The maximum atomic spin moments listed here for 10 crystals of space group P-3m1 are calculated values (HSE06, VASP 6.6.1). Before the property calculations, each structure was relaxed with rev-vdW-DF2. Mean atomic masses come from the chemical formulas, not from the calculations.

| crystal | max. spin moment of an atom (μB) | mean atomic mass (u) |
|---|---|---|
| VSnSe2S2 | 1.4 | 65.29 |
| CoH2O2 | 2.7 | 18.59 |
| VSn2S6 | 1.2 | 53.41 |
| V2Ge2Te5 | 2.1 | 98.35 |
| FeH2O2 | 3.7 | 17.97 |
| ZrVSe2S2 | 1.4 | 60.70 |
| HfVSe2S2 | 1.4 | 75.25 |
| TiPtTe2Se2 | 0.2 | 109.35 |
| ReWTe4 | 1.1 | 146.74 |
| NiH2O2 | 1.7 | 18.54 |

Of all entries, FeH2O2 reaches the largest maximum atomic spin moment, 3.7 μB, while TiPtTe2Se2 has the smallest maximum atomic spin moment, 0.2 μB. A larger maximum atomic spin moment generally goes with a lower mean atomic mass here, though not in every case. The tendency fails for V2Ge2Te5 compared with VSn2S6. Its maximum atomic spin moment is larger (2.1 μB against 1.2 μB), but its mean atomic mass is higher (98.35 u against 53.41 u). Mean maximum atomic spin moment: 2.7 μB for the 3 crystals that contain oxygen, 1.3 μB for the remaining ones.

Some of these crystals exist only on paper, and calculations of this kind do not show which of them can be made.